# Results: outward shift of the neighbours and maximum shift of a host atom for point defects in crystals that contain aluminium

For 12 point defects in crystals that contain aluminium I calculated the outward shift of the neighbours and maximum shift of a host atom with PBEsol, using GPAW 26.7.0. The results are in the table.

```
crystal	crystal structure	defect	mean outward shift of neighbours (Å)	max. shift of a host atom (Å)
Al2PN	P3m1	P-on-Al antisite (3-fold site), cell of 36 atoms	0.425	0.53
Al2CS	R-3m	S vacancy, cell of 27 atoms	-0.002	0.06
AlRh3	P6_3/mmc	Al-on-Rh antisite, cell of 24 atoms	-0.006	0.13
MgAlB4	Immm	B vacancy, cell of 23 atoms	0.122	0.16
AlGa5As6	R3	Al-on-As antisite (site 4 of 4), cell of 24 atoms	0.040	0.14
Sr2Al2GaGe	Pmm2	Al vacancy (next to 2 Ga and 1 Ge), cell of 23 atoms	-0.090	0.12
Al10WMo	P312	W-on-Al antisite (site 2 of 5), cell of 36 atoms	0.003	0.05
Ti2TaNbAl12	Pmmm	Ti vacancy, cell of 31 atoms	-0.014	0.11
KAlF4	P4/mbm	Al vacancy, cell of 23 atoms	0.116	1.33
AlInAs2	R3m	Al-on-As antisite (next to 1 Al and 3 In), cell of 32 atoms	0.038	0.19
Al2TeC	R3m	C vacancy, cell of 27 atoms	0.125	0.71
Ti2AlN	P6_3/mmc	Ti vacancy, cell of 31 atoms	0.064	0.08
```

On the whole, the outward shift of the neighbours is larger where the maximum shift of a host atom is larger. The Al vacancy in Sr2Al2GaGe and the W-on-Al antisite in Al10WMo go against this. The Al vacancy in Sr2Al2GaGe has the larger maximum shift of a host atom of the two, 0.12 Å compared with 0.05 Å, but its outward shift of the neighbours, −0.090 Å, is smaller than the 0.003 Å of the W-on-Al antisite in Al10WMo. The P-on-Al antisite in Al2PN has the largest outward shift of the neighbours in the table, 0.425 Å, and the Al vacancy in Sr2Al2GaGe has the smallest outward shift of the neighbours, −0.090 Å.